This table records the mean nearest-neighbour distance and surface energy calculated for 10 films with (111) faces. GPAW 26.7.0 was used with PBE throughout.

| crystal | crystal structure | film | mean nearest-neighbour distance (Å) | surface energy (J/m²) |
|---|---|---|---|---|
| W(111) | bcc | 4.6 Å | 2.501 | 3.5 |
| Ti2Ni(111) | antifluorite | 16.9 Å | 2.521 | 1.4 |
| Al3Ni(111) | Cu3Au type | 13.3 Å | 2.610 | 0.6 |
| LiCd(111) | Fd-3m | 3.9 Å | 2.688 | 0.5 |
| Rb2TeCl6(111) | Fm-3m | 6.1 Å | 2.763 | 0.0 |
| Pd3Sn(111) | Cu3Au type | 7.0 Å | 2.818 | 1.1 |
| Cs2PbCl6(111) | Fm-3m | 12.5 Å | 2.829 | 0.1 |
| BaCl2(111) | fluorite | 8.5 Å | 3.172 | 0.2 |
| Sr3Ca(111) | Cu3Au type | 6.8 Å | 3.961 | 0.4 |
| K(111) | bcc | 16.8 Å | 4.469 | 0.1 |

Crystals with a higher surface energy mostly had a smaller mean nearest-neighbour distance. The tendency did not hold for Sr3Ca(111) and Rb2TeCl6(111). Sr3Ca(111) had a surface energy of 0.4 J/m² and a mean nearest-neighbour distance of 3.961 Å, while Rb2TeCl6(111) had 0.0 J/m² and 2.763 Å, so the higher surface energy came with the larger mean nearest-neighbour distance.